For this table I ran ABINIT with LDA on 16 crystals that contain phosphorus and took their band gaps from the output. All structures had been relaxed with PBE first, and I used them as they were. Keep in mind that the mean atomic mass is not a computed result. It is fixed by the composition. I would expect the measured band gaps to be larger, since LDA usually underestimates them.

```
crystal	structure	mean atomic mass (u)	band gap (eV)
AlBP2	R3m	24.93	0.484
Ca2SbPO6	Fm-3m	32.89	2.033
Al3GaP4	P-43m	34.32	1.530
Al5As2P3	R3m	37.77	1.290
GaAlP2	P-4m2	39.66	1.489
GaAlP2	R3m	39.66	1.481
AlGa3P4	P-43m	45.01	1.473
Al5InAs3P3	Cm	47.28	1.100
GaP	I-4m2	50.35	0.000
GaP	wurtzite	50.35	1.114
CaSnPN	R3m	50.94	0.000
Ni2PBr	R3m	57.07	0.000
AlIn2P3	P3m1	58.26	0.847
NbP	WC type	61.94	0.000
Al2In2SbAs2P	Pmm2	73.27	0.207
In4Sb2AsP	Pm	101.09	0.000
```

Where the band gap is larger, the mean atomic mass is mostly lower. An exception I noticed is AlGa3P4: its band gap of 1.473 eV is above the 0.484 eV of AlBP2, but its mean atomic mass, 45.01 u, is higher than the 24.93 u I get for AlBP2. Split by whether they contain aluminium, the crystals give mean band gaps of 1.100 eV (those 9) and 0.450 eV (the rest).